# Results for band gap, lattice parameter a and density of crystals of space group R3

The table below lists the band gap, lattice parameter a and density of 6 crystals of space group R3. All values were calculated with HISS using the unnamed code.

| crystal | band gap (eV) | a (Å) | density (g/cm³) |
|---|---|---|---|
| HfZn2SiO6 | 6.6 | 5.03 | 7.3 |
| YAl3O6 | 8.1 | 5.00 | 4.7 |
| TiZn2GeO6 | 5.2 | 5.01 | 6.0 |
| Nb3V3CoRh | 0.0 | 6.87 | 8.5 |
| Zn2SiSnO6 | 5.5 | 5.02 | 6.5 |
| KLiNb2O6 | 4.8 | 5.56 | 4.4 |

Among the crystals listed, YAl3O6 has the largest band gap, at 8.1 eV, whereas the smallest band gap, 0.0 eV, belongs to Nb3V3CoRh. Crystals with a larger lattice parameter a tend to have a smaller band gap. An exception is provided by HfZn2SiO6 and TiZn2GeO6. The lattice parameter a is larger for HfZn2SiO6, at 5.03 Å compared with 5.01 Å, yet the band gap of HfZn2SiO6 is larger, at 6.6 eV compared with 5.2 eV. It should be kept in mind that these calculations say nothing about whether all of the crystals can be made. Some of them exist only on paper.